### Calculated outward shift of the neighbours, maximum shift of a host atom and maximum gap near the Fermi level of point defects in crystals that contain barium

This table gives calculated values of the outward shift of the neighbours, maximum shift of a host atom and maximum gap near the Fermi level for 7 point defects in crystals that contain barium, with every calculation done in the unnamed plane-wave code at the r2SCAN+D3(BJ)-ATM level.

```
crystal	crystal structure	defect	mean outward shift of neighbours (Å)	max. shift of a host atom (Å)	max. gap near the Fermi level (eV)
Ba2TiSnO6	Fm-3m	Sn-on-Ti antisite, cell of 40 atoms	0.052	0.1	3.2
BaO	NiAs type	O vacancy, cell of 35 atoms	0.083	0.1	2.6
BaCdPF	P4/nmm	F vacancy, cell of 31 atoms	0.103	0.1	1.2
Ba2ZrTiO6	P4mm	Ti vacancy, cell of 39 atoms	0.128	0.2	2.5
Ba3Ti2SnO9	Cmm2	O vacancy (next to 1 Sn and 1 Ti), cell of 29 atoms	-0.040	0.2	1.9
BaTiO3	P4mm	Ti vacancy, cell of 39 atoms	0.185	0.2	2.6
Ba2CuO2F	R-3m	Ba vacancy, cell of 41 atoms	0.263	0.4	2.6
```

For these crystals, the outward shift of the neighbours and the maximum gap near the Fermi level vary without any clear connection to each other.